### Survey of density and formation energy across crystals that contain gold

Calculations with MACE-MPA-0+D3(BJ) in MACE 0.3.16 give the density and formation energy of 10 crystals that contain gold. The table collects the results.

| crystal | density (g/cm³) | formation energy (eV/atom) |
|---|---|---|
| Li3AuH4O4 (Cm) | 4.40 | −1.4047 |
| YAuO2 (P6_3/mmc) | 7.89 | −2.3624 |
| Au2O3 (Fdd2) | 10.78 | −0.1615 |
| CsAuO (Cmcm) | 6.22 | −0.8383 |
| ZrCdAu6S6 (R3) | 8.06 | −0.2579 |
| NaLaAu4O8 (I-4) | 9.30 | −1.1227 |
| AgAuS (Cmcm) | 9.48 | 0.0431 |
| InAuP2O6 (C2) | 5.34 | −1.5507 |
| NbAu3Se4 (P-43m) | 8.00 | −0.2429 |
| LiAuI4 (P2_1/c) | 6.11 | −0.7509 |

On the whole, the formation energy is higher where the density is higher. This is a tendency, not a law. Not every pair follows this. YAuO2 has a density of 7.89 g/cm³, and Li3AuH4O4 one of 4.40 g/cm³. The formation energy of YAuO2 is lower, however, at −2.3624 eV/atom compared with −1.4047 eV/atom. The formation energy reaches its maximum for AgAuS and its minimum for YAuO2. The two values are 0.0431 eV/atom and −2.3624 eV/atom. The 6 crystals that contain oxygen have a mean formation energy of −1.2401 eV/atom. For the others, the mean is −0.3022 eV/atom.